This table holds calculated ionisation energy, electron affinity and minimum direct gap for 7 films that contain silicon. The calculations used PBEsol+D3 and were run in GPAW. The geometries come from a prior relaxation carried out with PBEsol.

```
crystal         crystal structure              film  ionisation energy (eV)  electron affinity (eV)  minimum direct gap (eV)
SnGeSiC(11-20)               P3m1             7.4 Å                    4.61                    4.34                     0.27
Si2GeSnC2(010)                 Cm             6.9 Å                    4.82                    4.58                     0.46
Ge2SiN4(010)               P2_1/m             7.6 Å                    5.91                    4.88                     1.03
SiC(110)              zinc blende  12.3 Å, H-capped                    4.99                    3.26                     1.75
SnSiO4(010)                P2_1/c             9.1 Å                    7.64                    5.82                     1.82
SiGeO4(001)                  P2_1            14.1 Å                    7.82                    4.84                     3.00
SiO2(0001)                 P3_221             5.5 Å                    8.04                    4.35                     3.81
```

The ionisation energy and the minimum direct gap tend to move together in this set: crystals with a higher ionisation energy usually have a larger minimum direct gap. Ge2SiN4(010) does not follow this: its ionisation energy is higher than that of SiC(110) (5.91 eV against 4.99 eV), yet its minimum direct gap is smaller (1.03 eV against 1.75 eV). Crystals that contain oxygen (3 of them) average 2.88 eV in minimum direct gap, while the others average 0.88 eV. The largest minimum direct gap in the table belongs to SiO2(0001) (3.81 eV), the smallest to SnGeSiC(11-20) (0.27 eV).